Calculated Young's modulus, mean nearest-neighbour distance, elastic constant C33 and density of crystals that contain titanium

Listed here are 12 crystals that contain titanium together with their Young's modulus, mean nearest-neighbour distance, elastic constant C33 and density. All values were obtained from PBEsol calculations carried out in the unnamed plane-wave code.

| crystal | Young's modulus (GPa) | mean nearest-neighbour distance (Å) | C33 (GPa) | density (g/cm³) |
|---|---|---|---|---|
| Ti2In (P6_3/mmc) | 139 | 2.744 | 230.3 | 6.5 |
| TiNb2AlC2 (P6_3/mmc) | 330 | 2.267 | 337.1 | 6.1 |
| TiSi8SnC10 (R3m) | 286 | 1.901 | 472.9 | 3.8 |
| Ti3TaGe2 (I4mm) | 171 | 2.611 | 318.2 | 8.2 |
| TiTa4Mo5 (P4/mmm) | 175 | 2.753 | 345.6 | 12.9 |
| TiTaCu (P4/nmm) | 175 | 2.669 | 244.5 | 10.7 |
| TiNbRu2 (P4/mmm) | 245 | 2.652 | 341.0 | 9.6 |
| TiTaGe2 (P4mm) | 212 | 2.643 | 360.3 | 9.6 |
| Hf2TiC3 (P-3m1) | 446 | 2.243 | 477.1 | 10.6 |
| TiNb2Si2 (P4/mbm) | 323 | 2.505 | 323.1 | 6.3 |
| TiNb2N3 (P-6m2) | 496 | 2.179 | 799.3 | 7.4 |
| ZrTiCo2As2 (P-4m2) | 236 | 2.439 | 301.7 | 7.5 |

There is a general tendency for the Young's modulus to be higher when the elastic constant C33 is higher. Against this tendency, the Young's modulus of TiTaGe2 is lower than that of TiNb2Si2, 212 GPa as opposed to 323 GPa, even though TiTaGe2 has the higher elastic constant C33 of the two (360.3 GPa as opposed to 323.1 GPa).

Although the elastic constant C33 of Ti3TaGe2 (318.2 GPa) is close to that of TiNb2Si2 (323.1 GPa), the two crystals differ markedly in Young's modulus, with 171 GPa and 323 GPa. The highest elastic constant C33 belongs to TiNb2N3 (799.3 GPa), the lowest to Ti2In (230.3 GPa).